For 15 crystals of space group Cmmm that contain fluorine, the band gap, lattice parameter c and volume per atom were calculated with PBE, using Quantum ESPRESSO. The results are given in the following table. As is usual for PBE, the calculated band gaps were expected to lie below measured values.

```
crystal  band gap (eV)   c (Å)  volume per atom (Å³)
LiNiF4            0.00  3.0099                 10.76
NiCuF4            0.00  3.1181                 11.70
MgZnF4            4.85  3.1364                 11.79
FeNiF4            0.00  3.2082                 12.04
MgCrF4            0.00  3.2784                 12.19
Mg3PbF8           3.75  3.4448                 12.25
CrCuF4            0.00  3.1048                 12.81
MgPdF4            0.00  3.3837                 12.98
NiAgF4            0.00  3.0987                 13.55
CaMgF4            6.73  3.3258                 13.75
VBiN2F2           0.00  3.3631                 14.25
MgHgF4            2.04  3.3070                 14.44
Ca3PbF8           5.13  3.9740                 14.93
FeSnF4            0.35  3.5378                 15.91
Sr3PbF8           5.21  4.1664                 17.04
```

The lattice parameter c was largest for Sr3PbF8, at 4.1664 Å, and smallest for LiNiF4, at 3.0099 Å. Crystals with a larger lattice parameter c generally also had a larger volume per atom. A comparison of FeNiF4 and NiAgF4 gave a contrary result: FeNiF4 had a larger lattice parameter c (3.2082 Å, against 3.0987 Å for NiAgF4), but its volume per atom was smaller (12.04 Å³, against 13.55 Å³). The 3 crystals that contain lead had a mean lattice parameter c of 3.8617 Å, against 3.2393 Å for the others. For the series Mg3PbF8 3.4448 Å, Ca3PbF8 3.9740 Å, Sr3PbF8 4.1664 Å, which differed only in one element taken from successive periods of the same group, the lattice parameter c increased each time.